Calculated change in volume per atom and distance to the site's neighbours for phosphorus-doped crystals that contain germanium

This brief covers 10 phosphorus-doped crystals that contain germanium. The change in volume per atom and distance to the site's neighbours in the table come from my PBEsol calculations in GPAW 26.7.0.

| crystal | crystal structure | defect | change in volume (%) | mean distance to neighbours (Å) |
|---|---|---|---|---|
| SiGe2 | F222 | P-doped, −1% biaxial strain in the (110) plane, cell of 30 atoms | 0.2 | 2.41 |
| SiGe5 | P3m1 | P-doped, cell of 36 atoms | 0.2 | 2.43 |
| Ge | R-3 | P-doped, cell of 32 atoms | −0.1 | 2.44 |
| SiGeSn | P3m1 | P-doped, cell of 36 atoms | −0.3 | 2.50 |
| Si5Ge | Cm | P-doped, cell of 36 atoms | −0.5 | 2.35 |
| Si9Ge7 | Pm | P-doped, cell of 32 atoms | −0.5 | 2.38 |
| Si3Ge4C | R3m | P-doped, cell of 32 atoms | −0.8 | 2.32 |
| Ca4SiGe | P4/mmm | P-doped, cell of 24 atoms | −1.9 | 3.07 |
| Na2Ge2Se5 | Cmcm | P-doped, cell of 36 atoms | −2.8 | 2.25 |
| GeSnTeSe | R3m | P-doped, cell of 28 atoms | −3.2 | 2.53 |

The 7 crystals that contain silicon have a mean change in volume per atom of −0.5 %. The others average −2.0 %. Across this table, knowing the change in volume per atom says little about the distance to the site's neighbours.